## Calculated mean nearest-neighbour distance and density of states near the Fermi level for films with (001) faces

The following table gives the mean nearest-neighbour distance and density of states near the Fermi level for 13 films with (001) faces. The values are results of r2SCAN calculations run in VASP.

| crystal | crystal structure | film | mean nearest-neighbour distance (Å) | DOS within 0.2 eV of the Fermi level (states/eV per atom) |
|---|---|---|---|---|
| TiC(001) | rock salt | 8.6 Å | 2.124 | 0.141 |
| TaC(001) | rock salt | 6.7 Å | 2.161 | 0.305 |
| MnAl12(001) | Im-3 | 11.1 Å | 2.604 | 0.359 |
| In(001) | I-43d | 5.6 Å | 3.048 | 0.414 |
| Cd(001) | I4/mmm | 13.1 Å | 2.964 | 0.430 |
| Nb2MoSi6(001) | C222 | 19.6 Å | 2.550 | 0.447 |
| Mg4Ni3(001) | C2/m | 16.0 Å | 2.465 | 0.597 |
| WMo(001) | Imma | 13.3 Å | 2.686 | 0.610 |
| HfNi2Si(001) | Pmma | 12.1 Å | 2.405 | 0.661 |
| CrMoSi2(001) | P2_1 | 4.7 Å | 2.334 | 0.791 |
| TiCu2(001) | Cmcm | 6.5 Å | 2.556 | 0.803 |
| IrW(001) | Pmma | 4.8 Å | 2.661 | 0.897 |
| TiCu(001) | P4/nmm | 5.8 Å | 2.567 | 2.111 |

The highest density of states near the Fermi level in the table belongs to TiCu(001) (2.111 states/eV per atom), whereas the lowest density of states near the Fermi level is found for TiC(001) (0.141 states/eV per atom). Within this set, the density of states near the Fermi level shows no evident dependence on the mean nearest-neighbour distance.